Gathered in the table are 10 sulfur vacancies in crystals that contain sulfur, together with their defect formation energy and density of states near the Fermi level as calculated with VASP using r2SCAN.

```
crystal    crystal structure                                               defect  defect formation energy (eV)  DOS within 0.4 eV of the Fermi level (states/eV per atom)
Cd2SeS                  R-3m                          S vacancy, cell of 27 atoms                           2.6                                                      0.126
GaCuS2                Pmn2_1  S vacancy (next to 1 Cu and 3 Ga), cell of 31 atoms                           2.5                                                      0.216
Co3Sn2S2                R-3m                          S vacancy, cell of 27 atoms                           2.4                                                      0.406
ReMoTe2S2               Imm2  S vacancy (next to 1 Mo and 2 Re), cell of 23 atoms                           3.9                                                      0.422
Zr5S8                   R-3m            S vacancy (3-fold site), cell of 25 atoms                           1.1                                                      0.453
Nb3S4                 P6_3/m            S vacancy (6-fold site), cell of 27 atoms                           3.6                                                      0.465
CuS                 P6_3/mmc            S vacancy (4-fold site), cell of 35 atoms                           2.1                                                      0.473
ZnCuS2                 P-4m2                          S vacancy, cell of 31 atoms                           1.2                                                      0.498
NbS2                       –                   S vacancy, sheet, cell of 35 atoms                           1.6                                                      0.506
V3S4                  P6_3/m            S vacancy (6-fold site), cell of 27 atoms                           2.8                                                      0.536
```

Across the table, the defect formation energy and the density of states near the Fermi level appear largely unrelated. The highest defect formation energy in the set belongs to the S vacancy in ReMoTe2S2 (3.9 eV), and the lowest to the S vacancy in Zr5S8 (1.1 eV).